Calculated density, band gap and mean nearest-neighbour distance of crystals that contain gallium

Calculations with r2SCAN in VASP 6.6.1 were performed for 11 crystals that contain gallium, and the resulting density, band gap and mean nearest-neighbour distance are collected in the table below. The mean atomic mass is determined by the formula alone and does not come from the calculations.

```
crystal	structure	density (g/cm³)	band gap (eV)	mean nearest-neighbour distance (Å)	mean atomic mass (u)
Y3GaCu4O8	C2/m	5.229	1.704	1.9122	45
AlGa3SbPN2	Pm	4.814	0.000	2.0730	52
Ga5InP6	Cm	4.255	1.719	2.3691	54
Ga3Sb2N	Cc	6.017	0.000	2.2048	78
Ga4SbAs3	P6_3mc	5.358	0.495	2.4825	78
AlGa2InSbAs3	R3m	5.066	0.000	2.5222	78
GaIn	Aem2	6.377	0.000	2.6848	92
Ga3Re	P4_2/mnm	8.926	0.000	2.4952	99
Ga3InSb4	Pm-3m	6.759	0.000	2.9204	101
AlGaIn3Sb5	Cm	5.335	0.357	2.7200	105
Zr2Hf4AlGa	Pmm2	9.959	0.000	3.0131	124
```

The lowest density is obtained for Ga5InP6, with 4.255 g/cm³, and the highest for Zr2Hf4AlGa, with 9.959 g/cm³. As a rule, the crystals with the higher mean atomic mass are also those with the higher density. AlGaIn3Sb5 and GaIn run against this tendency. Although AlGaIn3Sb5 has the higher mean atomic mass (105 u, compared with 92 u for GaIn), its density of 5.335 g/cm³ is lower than the 6.377 g/cm³ of GaIn. The lower density of AlGaIn3Sb5 compared with GaIn results from the room taken up by its atoms: the volume per atom is 32.7 Å³ for AlGaIn3Sb5 against 24.0 Å³ for GaIn. The mean atomic mass of AlGaIn3Sb5 is in fact larger, but density is mass per volume, and the difference in volume is the greater effect. Similarly, the tendency is not reproduced in the comparison of Ga5InP6 with Y3GaCu4O8. Of the two, Ga5InP6 has the higher mean atomic mass (54 u, compared with 45 u for Y3GaCu4O8), while its density (4.255 g/cm³) is lower than that of Y3GaCu4O8 (5.229 g/cm³). Despite its heavier atoms, Ga5InP6 is less dense than Y3GaCu4O8. Each atom of Ga5InP6 occupies more room (21.1 Å³ against 14.3 Å³), and because density equals mean atomic mass over volume per atom, this accounts for the difference.